For 8 crystals of space group Pm, band gap, mean nearest-neighbour distance and minimum optical phonon frequency were computed at the PBE level using the unnamed plane-wave code and are summarized in the table.

| crystal | band gap (eV) | mean nearest-neighbour distance (Å) | min. optical phonon at Γ (cm⁻¹) |
|---|---|---|---|
| NiCu3Au2Sn2 | 0.0 | 2.686 | 37 |
| AlGaPN | 0.0 | 2.059 | 59 |
| La2YAlO6 | 3.2 | 2.054 | 60 |
| RbNaH2O2 | 2.5 | 1.505 | 72 |
| La2LuYO6 | 4.0 | 2.276 | 75 |
| Ga3InN4 | 0.8 | 1.985 | 103 |
| TaNb3N4 | 0.0 | 2.053 | 103 |
| SiGe5N8 | 2.2 | 1.821 | 109 |

Band gap and minimum optical phonon frequency show no systematic correlation here. Averaged over the 3 crystals that contain oxygen, the band gap is 3.2 eV. The other crystals average 0.6 eV.